## Work function and density of states near the Fermi level of films with (11-20) faces from calculation

In the following table you will find 14 films with (11-20) faces together with their work function and density of states near the Fermi level. All of these numbers were calculated with PBE in SIESTA. Before these calculations, I relaxed the crystal structures with PBEsol.

| crystal | crystal structure | film | work function (eV) | DOS within 0.2 eV of the Fermi level (states/eV per atom) |
|---|---|---|---|---|
| BaLu2Zr(11-20) | P-6m2 | 6.9 Å | 1.512 | 1.35 |
| TiTaC(11-20) | R3m | 4.6 Å | 2.922 | 0.98 |
| HfTiCN(11-20) | R3m | 9.4 Å | 2.941 | 0.39 |
| Zr2AlC(11-20) | P6_3/mmc | 4.9 Å | 2.977 | 0.82 |
| Zr2Al(11-20) | P6_3/mmc | 4.9 Å | 3.422 | 1.58 |
| TaMoN2(11-20) | P3m1 | 6.1 Å | 3.576 | 0.37 |
| ZrHfRu2Sb2(11-20) | R3m | 4.4 Å | 3.629 | 0.90 |
| NbMoN2(11-20) | P-6m2 | 7.3 Å | 3.764 | 0.41 |
| RbCd4As3(11-20) | R-3m | 11.2 Å | 3.900 | 0.06 |
| Al3Cu4(11-20) | R-3m | 4.0 Å | 4.134 | 0.36 |
| Si2GeC(11-20) | P3m1 | 5.2 Å | 4.426 | 0.17 |
| SnGeSiC(11-20) | R3m | 5.6 Å | 4.664 | 0.42 |
| Si3C(11-20) | R3m | 6.7 Å | 4.667 | 0.33 |
| AlB2(11-20) | P6/mmm | 7.5 Å | 4.779 | 0.18 |

As a tendency, the work function falls as the density of states near the Fermi level rises in this table. Compare ZrHfRu2Sb2(11-20) with HfTiCN(11-20). Although ZrHfRu2Sb2(11-20) has the higher density of states near the Fermi level, 0.90 states/eV per atom against 0.39 states/eV per atom, its work function of 3.629 eV is larger than that of HfTiCN(11-20), 2.941 eV. Comparing SnGeSiC(11-20) with TaMoN2(11-20) gives another exception. With 0.42 states/eV per atom against 0.37 states/eV per atom, the density of states near the Fermi level of SnGeSiC(11-20) is higher, whereas its work function is larger: 4.664 eV against 3.576 eV. If I take the 4 crystals that contain zirconium, their densities of states near the Fermi level average 1.16 states/eV per atom. For the rest of the table the average is 0.37 states/eV per atom. I find the highest density of states near the Fermi level for Zr2Al(11-20), 1.58 states/eV per atom, and the lowest for RbCd4As3(11-20), 0.06 states/eV per atom.